Data brief on crystals of three elements: maximum atomic spin moments

This brief covers 13 crystals of three elements. The maximum atomic spin moments in the table come from my revPBE calculations in GPAW. Structures had been relaxed with PBEsol prior to these runs. Unlike the other columns, the mean atomic mass follows from the formula alone.

| crystal | structure | max. spin moment of an atom (μB) | mean atomic mass (u) |
|---|---|---|---|
| Ba3Mn2Se8 | R-3m | 1.95 | 89 |
| CeAg2P2 | P4/nmm | 0.78 | 84 |
| CeBrCl2 | Pm | 0.95 | 73 |
| LaScFe4 | F-43m | 2.00 | 68 |
| LiVBr4 | I4_1md | 1.87 | 63 |
| Fe4AsP | P4mm | 1.97 | 55 |
| FeSiGe | Fmmm | 1.13 | 52 |
| MnCoP | P-62m | 2.62 | 48 |
| MnFe3N | Pm-3m | 3.40 | 47 |
| CdCo2O3 | P6_3mc | 2.44 | 46 |
| Ca2RuO4 | Cmce | 0.95 | 35 |
| Fe3NiB4 | Pmn2_1 | 1.20 | 34 |
| AlCoO3 | cubic perovskite | 0.61 | 27 |

I find no clear link between the maximum atomic spin moment and the mean atomic mass for these crystals. For the 3 entries that contain manganese, the mean maximum atomic spin moment comes to 2.66 μB. For the others it is 1.39 μB.

For maximum atomic spin moment, the range runs from 0.61 μB for AlCoO3 up to 3.40 μB for MnFe3N. Ba3Mn2Se8 and Fe4AsP have nearly the same maximum atomic spin moment (1.95 μB and 1.97 μB), but clearly different mean atomic masses: 89 u and 55 u.